### Computed density, shear modulus and bulk modulus of selected crystals that contain beryllium

The density, shear modulus and bulk modulus of 11 crystals that contain beryllium were obtained from GFN1-xTB calculations performed with tblite and are collected in the table.

```
crystal     structure  density (g/cm³)  shear modulus (GPa)  bulk modulus (GPa)
BeSe        rock salt             4.87                86.49               100.0
Be6Te5Se           Cm             5.15                59.53                86.4
Be6TeSe5           Cm             4.49                66.38                86.7
BeTe        NiAs type             6.38                56.64               101.4
BeSe         wurtzite             4.29                69.37                88.7
Be4CdTe5        I-4m2             5.52                40.73                75.6
BeTe      zinc blende             5.30                59.27                87.9
BeSe      zinc blende             4.29                69.38                87.8
BeTe         wurtzite             5.30                59.05                88.2
Be4Te3Se        P-4m2             5.07                59.63                86.3
BeSe        NiAs type             4.83                42.19                99.8
```

From the values obtained, no clear connection between the shear modulus and the bulk modulus is found.